Elastic constant C13 and density in crystals that contain silver

The table lists the calculated elastic constant C13 and density of 16 crystals that contain silver, obtained with MACE-MPA-0 in MACE 0.3.16.

| crystal | C13 (GPa) | density (g/cm³) |
|---|---|---|
| InAgPt6 (P4/mmm) | 159.67 | 17.76 |
| LaV2AgO6 (P4/mmm) | 155.49 | 6.21 |
| Nb3CoAgMo3 (R3) | 150.43 | 9.43 |
| Ag4Mo (I4/m) | 87.42 | 10.03 |
| TiAg3 (P4/mmm) | 83.37 | 8.69 |
| Ga6AgPd (P4/mmm) | 54.05 | 6.96 |
| Ag3AsO3 (R3c) | 51.23 | 7.21 |
| ZnCd2Ag4Pd (R-3m) | 50.40 | 9.59 |
| AgGaS2 (I-42d) | 49.29 | 4.52 |
| GaCd2AgSe4 (I-42m) | 36.48 | 5.32 |
| Zn2GaAgTe4 (I-42m) | 34.01 | 5.52 |
| InAgSe2 (P3m1) | 29.04 | 5.39 |
| KAg2PS4 (I-42m) | 28.19 | 3.67 |
| Na2AgI3 (P-3m1) | 13.96 | 4.51 |
| LiAgIBr (R3m) | 11.89 | 5.05 |
| NaAgSe (I4/mmm) | 8.84 | 3.58 |

The highest density, 17.76 g/cm³, belongs to InAgPt6, the lowest, 3.58 g/cm³, to NaAgSe. The elastic constant C13 broadly follows the density: crystals whose density is higher mostly have a higher elastic constant C13. ZnCd2Ag4Pd departs from this: its density is higher than that of LaV2AgO6 (9.59 g/cm³ against 6.21 g/cm³), yet its elastic constant C13 is lower (50.40 GPa against 155.49 GPa). The density of Nb3CoAgMo3 (9.43 g/cm³) is close to that of ZnCd2Ag4Pd (9.59 g/cm³), while the elastic constant C13 is 150.43 GPa and 50.40 GPa respectively.